# Formation energy, density and mean nearest-neighbour distance for a set of crystals of four elements

Listed are 14 crystals of four elements together with their formation energy, density and mean nearest-neighbour distance. The values were calculated in VASP 6.6.1 with LDA. No calculation enters the mean atomic mass, which is determined by the formula of each crystal.

| crystal | formation energy (eV/atom) | mean atomic mass (u) | density (g/cm³) | mean nearest-neighbour distance (Å) |
|---|---|---|---|---|
| TaNi3CuW (R3m) | -0.06 | 101 | 13.891 | 2.459 |
| InAuPdSn (F-43m) | -0.05 | 134 | 11.753 | 2.910 |
| Hf2GeSnO8 (Immm) | -2.97 | 56 | 8.247 | 1.958 |
| LaMn2BiSb (P3m1) | 0.00 | 116 | 7.881 | 2.696 |
| SiSnPbC (P3m1) | 0.46 | 92 | 7.653 | 2.353 |
| La2LuNbO7 (Ama2) | -3.72 | 60 | 7.396 | 2.084 |
| LiLaBi2O7 (I-4m2) | -1.85 | 61 | 7.041 | 2.117 |
| Mg4CdHgO6 (P2/m) | -2.31 | 42 | 6.724 | 2.128 |
| LaAgTeO (P3m1) | -1.62 | 98 | 6.625 | 2.399 |
| HfNbV2O8 (P2/m) | -3.06 | 42 | 6.494 | 1.943 |
| ZnAlInO4 (R3m) | -2.41 | 39 | 5.884 | 1.930 |
| In4SbAs2P (Pm) | -0.16 | 95 | 5.598 | 2.599 |
| Li3Ni2SbO6 (C2/m) | -1.75 | 30 | 5.529 | 2.023 |
| Al4CoNi3Si4 (Cm) | -0.55 | 38 | 4.689 | 2.318 |

For most pairs of crystals in the table, the one with the higher mean atomic mass also has the higher density. The tendency does not hold for LaAgTeO and Hf2GeSnO8. With a mean atomic mass of 98 u, LaAgTeO exceeds Hf2GeSnO8 (56 u) in this respect, but its density of 6.625 g/cm³ is lower than that of Hf2GeSnO8, which is 8.247 g/cm³. The density of LaAgTeO is below that of Hf2GeSnO8 even though its atoms are heavier. This follows from the volume per atom, which is 24.46 Å³ for LaAgTeO and 11.35 Å³ for Hf2GeSnO8. The density ranges from 4.689 g/cm³ for Al4CoNi3Si4 to 13.891 g/cm³ for TaNi3CuW. As a rule, LDA yields slightly smaller volumes than measured, and the densities come out slightly too high as a result. Calculations of this kind do not establish whether all of these crystals can be made, and some of them exist only on paper.